# Calculated formation energies of crystals of space group P-6 that contain oxygen

What follows is a table of 11 crystals of space group P-6 that contain oxygen together with their formation energies. The values are not measured but calculated, using PBE as implemented in GPAW 26.7.0. The mean atomic mass in the table is not a result of the calculations but follows directly from the chemical formula.

```
crystal  mean atomic mass (u)  formation energy (eV/atom)
HfWO2                   98.58                     -1.3586
ZrWO2                   76.77                     -1.4228
CrWO2                   66.96                     -0.7470
TiWO2                   65.93                     -1.3554
HfTiO2                  64.59                     -2.5145
ZrNbO2                  54.03                     -2.1229
Zr5TiO6                 50.00                     -2.6378
TiSnO2                  49.64                     -1.7048
ZrCrO2                  43.80                     -1.8072
ZrTiO2                  42.77                     -2.5745
ZrTi5O6                 35.55                     -2.5479
```

The formation energy and the mean atomic mass tend to go together: where the formation energy is higher, the mean atomic mass is mostly higher as well. Compare TiSnO2 and HfTiO2. Although the formation energy of TiSnO2 is higher (-1.7048 eV/atom against -2.5145 eV/atom), its mean atomic mass (49.64 u) is lower than the 64.59 u of HfTiO2.